### Table of maximum atomic spin moment and gap between filled and empty levels for point defects in crystals that contain oxygen

The following table contains the maximum atomic spin moment and gap between filled and empty levels of 8 point defects in crystals that contain oxygen. These values were obtained by calculation with SCAN, run in VASP. These calculations were based on structures that had earlier been relaxed with PBE.

| crystal | crystal structure | defect | max. spin moment of an atom (μB) | gap between filled and empty levels (eV) |
|---|---|---|---|---|
| V2Mn2O7 | C2/m | O vacancy (3-fold site), cell of 32 atoms | 4.387 | 0.021 |
| WO3 | P4/nmm | W vacancy, cell of 31 atoms | 1.315 | 0.000 |
| LiNbO3 | R3c | Li-on-Nb antisite, cell of 40 atoms | 0.819 | 0.000 |
| ZrCd2O4 | spinel | Zr vacancy, cell of 27 atoms | 0.710 | 0.139 |
| Al3GaO6 | R3 | 16.7% Sn | 0.351 | 0.000 |
| GeO2 | rutile | As-doped, cell of 24 atoms | 0.343 | 0.854 |
| SiGeO4 | P2_1 | B-doped, cell of 24 atoms | 0.309 | 0.313 |
| Zr3HfO8 | I-42m | 16.7% Bi | 0.193 | 0.272 |

On the whole, where the gap between filled and empty levels was larger, the maximum atomic spin moment was smaller. One exception was the O vacancy in V2Mn2O7, whose gap between filled and empty levels of 0.021 eV was larger than the 0.000 eV of the Li-on-Nb antisite in LiNbO3, while its maximum atomic spin moment, 4.387 μB, was larger than that of the Li-on-Nb antisite in LiNbO3, 0.819 μB.